Using PBEsol in VASP, we calculated the density, effective electron mass, mean nearest-neighbour distance and band gap of 11 crystals that contain oxygen, and the results are listed below.

| crystal | structure | density (g/cm³) | electron mass (mₑ) | mean nearest-neighbour distance (Å) | band gap (eV) |
|---|---|---|---|---|---|
| LuTaSi2O8 | I-4m2 | 6.97 | 1.753 | 1.7138 | 3.530 |
| Ca2ZrSnO6 | Pm | 4.69 | 0.363 | 2.0907 | 2.628 |
| SrCa2P2O8 | R-3m | 3.91 | 1.362 | 1.7395 | 5.441 |
| NbBiO4 | Pmn2_1 | 7.30 | 1.044 | 2.0440 | 2.123 |
| TaMn2AlO6 | Fm-3m | 6.31 | 0.267 | 2.0198 | 1.067 |
| GaIn2BiO6 | R3 | 7.97 | 0.532 | 2.0765 | 1.635 |
| RbBiO2 | R-3m | 7.41 | 0.326 | 2.5458 | 0.761 |
| Al3GaCu4O8 | P-3m1 | 5.43 | 0.714 | 1.8720 | 1.514 |
| HfO2 | C2/m | 8.17 | 2.593 | 1.9841 | 4.881 |
| GaIn3Cu4O8 | P2/m | 6.37 | 0.473 | 1.9034 | 0.383 |
| Zr2TiPb3O9 | Cmmm | 8.12 | 0.527 | 2.1086 | 2.490 |

In most cases, the crystals with a larger band gap also show a larger effective electron mass. Exceptions exist. Take Ca2ZrSnO6: its band gap, 2.628 eV, is larger than that of Al3GaCu4O8, 1.514 eV. Yet its effective electron mass, 0.363 mₑ, is smaller than that of Al3GaCu4O8, 0.714 mₑ.

On average, the band gap is 1.177 eV for the 3 crystals that contain gallium, and 2.865 eV for the others. The largest band gap in the table belongs to SrCa2P2O8 (5.441 eV). The smallest band gap belongs to GaIn3Cu4O8 (0.383 eV). These calculations do not tell us whether all of these crystals can actually be made, and some of them exist only on paper.